## Calculated maximum atomic spin moment and density of states near the Fermi level of films that contain nickel

For 9 films that contain nickel, the maximum atomic spin moment and density of states near the Fermi level were calculated with PBE, using FLEUR. The results are gathered in the table below. Before these calculations, the structures had been relaxed with another method, PBEsol.

<table>
<tr><th>crystal</th><th>crystal structure</th><th>film</th><th>max. spin moment of an atom (μB)</th><th>DOS within 0.2 eV of the Fermi level (states/eV per atom)</th></tr>
<tr><td>Mn2Ni5W3(110)</td><td>–</td><td>9 Å, Mn at the surface</td><td>3.537</td><td>0.97</td></tr>
<tr><td>FeNi(110)</td><td>–</td><td>9 Å, Fe at the surface</td><td>2.923</td><td>0.89</td></tr>
<tr><td>Fe3Ni(111)</td><td>Cu3Au type</td><td>10.0 Å</td><td>2.618</td><td>1.25</td></tr>
<tr><td>MnNi(110)</td><td>CsCl type</td><td>6.1 Å</td><td>3.568</td><td>0.78</td></tr>
<tr><td>Fe2Ni3Pd3(111)</td><td>–</td><td>8 Å, Pd at the surface</td><td>2.985</td><td>0.75</td></tr>
<tr><td>Ni3Pt(111)</td><td>Cu3Au type</td><td>8.3 Å</td><td>0.776</td><td>1.59</td></tr>
<tr><td>FeNi2SiGe2(110)</td><td>–</td><td>8 Å, Fe at the surface</td><td>2.870</td><td>0.56</td></tr>
<tr><td>Fe2Ni3(111)</td><td>–</td><td>10 Å, Fe at the surface</td><td>2.468</td><td>1.34</td></tr>
<tr><td>Ni2Cu2Rh(001)</td><td>–</td><td>12 Å, Rh at the surface</td><td>0.533</td><td>1.19</td></tr>
</table>

Among the crystals in the table, MnNi(110) has the largest maximum atomic spin moment (3.568 μB), and Ni2Cu2Rh(001) has the smallest maximum atomic spin moment (0.533 μB). Crystals with a higher density of states near the Fermi level tend to have a smaller maximum atomic spin moment.

Mn2Ni5W3(110) and FeNi2SiGe2(110) are one example that goes against this tendency. Mn2Ni5W3(110) has the higher density of states near the Fermi level (0.97 states/eV per atom against 0.56 states/eV per atom), but its maximum atomic spin moment is larger: 3.537 μB against 2.870 μB. A further exception is Fe2Ni3(111) compared with Ni2Cu2Rh(001): its density of states near the Fermi level is higher (1.34 states/eV per atom against 1.19 states/eV per atom), yet its maximum atomic spin moment is larger (2.468 μB against 0.533 μB).